In VASP 6.6.1, with PBE, the mean nearest-neighbour distance and density were calculated for 11 crystals of three elements, and the table reports the results. Unlike the other columns, the mean atomic mass comes from the formula rather than from the calculations.

| crystal | mean atomic mass (u) | mean nearest-neighbour distance (Å) | density (g/cm³) |
|---|---|---|---|
| SnPb5Se6 (P2/m) | 135.71 | 3.0823 | 7.6 |
| HfCo3B2 (P6/mmm) | 62.82 | 2.1844 | 10.2 |
| Si6PbC (R3m) | 48.47 | 2.1847 | 4.1 |
| Zr2SiPb (Pmn2_1) | 104.43 | 2.7621 | 8.0 |
| MgTiCl3 (Cmcm) | 35.70 | 2.4907 | 2.7 |
| ZrFe6Ge6 (P6/mmm) | 66.31 | 2.5247 | 8.0 |
| Cu3AgPt (R3m) | 98.72 | 2.6328 | 11.7 |
| Al3InN4 (C2/m) | 31.47 | 2.0478 | 5.4 |
| BaAgAs (P6_3/mmc) | 106.71 | 2.9629 | 6.3 |
| Ga3PN2 (Cmc2_1) | 44.69 | 2.0533 | 5.2 |
| Ti3NiO6 (R3) | 29.83 | 1.9421 | 4.7 |

The largest mean nearest-neighbour distance in the table belongs to SnPb5Se6 (3.0823 Å), the smallest to Ti3NiO6 (1.9421 Å). Taken over the whole table, a larger mean nearest-neighbour distance is mostly found together with a higher mean atomic mass. The tendency does not hold for HfCo3B2 and MgTiCl3. Of the two, HfCo3B2 has the higher mean atomic mass (62.82 u against 35.70 u), while its mean nearest-neighbour distance is smaller: 2.1844 Å against 2.4907 Å.